# Point defects in crystals that contain tantalum: density of states near the Fermi level and substitution energy

The table lists density of states near the Fermi level and substitution energy for 9 point defects in crystals that contain tantalum, calculated with PBE in Quantum ESPRESSO 7.5.

| crystal | crystal structure | defect | DOS within 0.4 eV of the Fermi level (states/eV per atom) | substitution energy (eV) |
|---|---|---|---|---|
| TaAlSiC | R3m | Ga-doped, cell of 28 atoms | 0.280 | -0.061 |
| TaP | WC type | Pb-doped, cell of 36 atoms | 0.294 | 5.741 |
| ZrTa2WC4 | Cmmm | Mo-doped, cell of 32 atoms | 0.318 | -0.139 |
| ScTaMo4 | F-43m | Pb-doped, cell of 24 atoms | 0.679 | 1.749 |
| TaVC | P3m1 | B-doped, cell of 27 atoms | 0.548 | 0.823 |
| TaNbC2 | P4/mmm | Zr-doped, cell of 32 atoms | 0.351 | -0.508 |
| Hf3TaC2N2 | R-3m | Ti-doped, cell of 32 atoms | 0.304 | 0.191 |
| TaNbC | P2/m | Hf-doped, cell of 24 atoms | 0.411 | 0.024 |
| Ta2NbN3 | P-6 | W-doped, cell of 36 atoms | 0.167 | 2.483 |

No clear relation between density of states near the Fermi level and substitution energy is seen in this table. The substitution energy ranges from -0.508 eV for Zr-doped TaNbC2 to 5.741 eV for Pb-doped TaP. Mean substitution energy: 0.055 eV for the 6 crystals that contain carbon, 3.324 eV for the remaining ones.